## Results for crystals that contain tin: volume per atom, density and net spin moment per atom

The table lists 10 crystals that contain tin with their volume per atom, density and net spin moment per atom. We calculated these values with PBE, using SIESTA.

```
crystal             volume per atom (Å³)  density (g/cm³)  net moment per atom (μB)
Co5CuSn2 (Pmm2)                   13.286              9.3                      0.76
MnCu2SnS4 (I-42m)                 20.849              4.3                      0.61
Co3Ag3Sn2 (Pmm2)                  16.628              9.2                      0.59
LaFePtSn2 (I-4m2)                 23.230              9.0                      0.56
Ba2FeSnO6 (P4/mmm)                13.793              6.6                      0.37
Ba2RuSnO6 (P4/mmm)                14.191              6.9                      0.22
RuSnPb2O6 (I4/m)                  13.658              8.9                      0.20
Sr2RuSnO6 (P4/mbm)                13.211              6.2                      0.20
LaRu3Sn2 (P6/mmm)                 20.609              9.1                      0.18
Mn3SnO (P-4m2)                    14.824              6.7                      0.00
```

We find no clear trend between the net spin moment per atom and the density. At 0.76 μB, Co5CuSn2 shows the largest net spin moment per atom of the set. Mn3SnO shows the smallest, with 0.00 μB. Averaged over the 5 crystals that contain oxygen, the net spin moment per atom is 0.20 μB. The other crystals give a mean of 0.54 μB.